Crystals of two elements compared by elastic constant C33, basal-plane lattice thermal conductivity at 300 K, elastic constant C44 and static permittivity

For 11 crystals of two elements, the elastic constant C33, basal-plane lattice thermal conductivity at 300 K, elastic constant C44 and static permittivity shown below come from calculations with PBEsol, run in VASP.

```
crystal  structure  C33 (GPa)  basal-plane lattice thermal conductivity at 300 K (W/(m K))  C44 (GPa)  static relative permittivity
SiC3         P-4m2        681                                                       231.26        309                           8.9
SiC            R3m        546                                                       417.43        158                          10.6
HfO2        rutile        492                                                        20.90        106                          26.1
CO2       P4_12_12        215                                                        45.26        194                           7.1
Si9Ge          I-4        153                                                        44.84         73                          13.7
GeO2        P3_221        103                                                         4.34         32                           6.4
SiO2        P3_121         89                                                         4.04         53                           4.6
BaS3       P-42_1m         66                                                         1.87         30                          12.7
SiS2         I-42d         48                                                         9.25         33                           7.9
GeO2         I-42d         47                                                        11.06         17                           5.2
SiSe2        I-42d         38                                                         4.48         27                           9.2
```

Where the elastic constant C44 is higher, the basal-plane lattice thermal conductivity at 300 K is mostly higher too. Not every pair fits. With an elastic constant C44 of 53 GPa, SiO2 is ahead of GeO2 (I-42d) at 17 GPa, but its basal-plane lattice thermal conductivity at 300 K of 4.04 W/(m K) is lower than the 11.06 W/(m K) of GeO2 (I-42d). SiC tops the list for basal-plane lattice thermal conductivity at 300 K with 417.43 W/(m K), while BaS3 comes last with 1.87 W/(m K). Among the 3 crystals that contain carbon, the mean basal-plane lattice thermal conductivity at 300 K is 231.32 W/(m K). For all the others it is 12.60 W/(m K).